### Outward shift of the neighbours, density of states near the Fermi level and defect formation energy computed for point defects in crystals that contain arsenic

The table lists outward shift of the neighbours, density of states near the Fermi level and defect formation energy for 9 point defects in crystals that contain arsenic, calculated with PBEsol in the unnamed code.

| crystal | crystal structure | defect | mean outward shift of neighbours (Å) | DOS within 0.4 eV of the Fermi level (states/eV per atom) | defect formation energy (eV) |
|---|---|---|---|---|---|
| ScAs | rock salt | Sc-on-As antisite, cell of 32 atoms | 0.175 | 0.34 | 7.5 |
| ZrAs | P6_3/mmc | As vacancy (site 2 of 2), cell of 31 atoms | 0.074 | 0.40 | 3.9 |
| TaNb7As2P6 | Cm | P vacancy (site 1 of 6), cell of 31 atoms | 0.019 | 0.37 | 4.6 |
| Nb2AsC | P6_3/mmc | As vacancy, cell of 31 atoms | 0.016 | 0.39 | 2.4 |
| Zn3CrAs2Cl2 | Cmm2 | As vacancy, cell of 31 atoms | −0.129 | 0.22 | 1.6 |
| Ga6InSb5As2 | R3m | As-on-Sb antisite (site 2 of 5), cell of 42 atoms | −0.137 | 0.05 | −0.3 |
| In8As5N3 | I-4m2 | As vacancy (site 1 of 2), cell of 31 atoms | −0.146 | 0.24 | 1.1 |
| Ca2Al3As3 | P4mm | Ca vacancy (next to 8 Al and 4 As), cell of 31 atoms | −0.160 | 0.30 | 1.5 |
| In4BSb3As2 | R3m | In vacancy (next to 1 As and 3 Sb), cell of 29 atoms | −0.473 | 0.23 | 1.1 |

The density of states near the Fermi level is highest for the As vacancy in ZrAs at 0.40 states/eV per atom and lowest for the As-on-Sb antisite in Ga6InSb5As2 at 0.05 states/eV per atom. A higher density of states near the Fermi level tends to go with a higher defect formation energy in this set. Compare the As vacancy in ZrAs with the Sc-on-As antisite in ScAs: density of states near the Fermi level 0.40 states/eV per atom and 0.34 states/eV per atom, defect formation energy 3.9 eV and 7.5 eV. Here the higher density of states near the Fermi level comes with the lower defect formation energy. Likewise, the As vacancy in In8As5N3 has a higher density of states near the Fermi level than the As vacancy in Zn3CrAs2Cl2, with 0.24 states/eV per atom against 0.22 states/eV per atom, but a lower defect formation energy, with 1.1 eV against 1.6 eV. For the remaining entries the mean density of states near the Fermi level is 0.34 states/eV per atom, against 0.17 states/eV per atom for the 3 that contain indium. The defects carry no charge. Each energy assumes atoms are exchanged with the pure elements.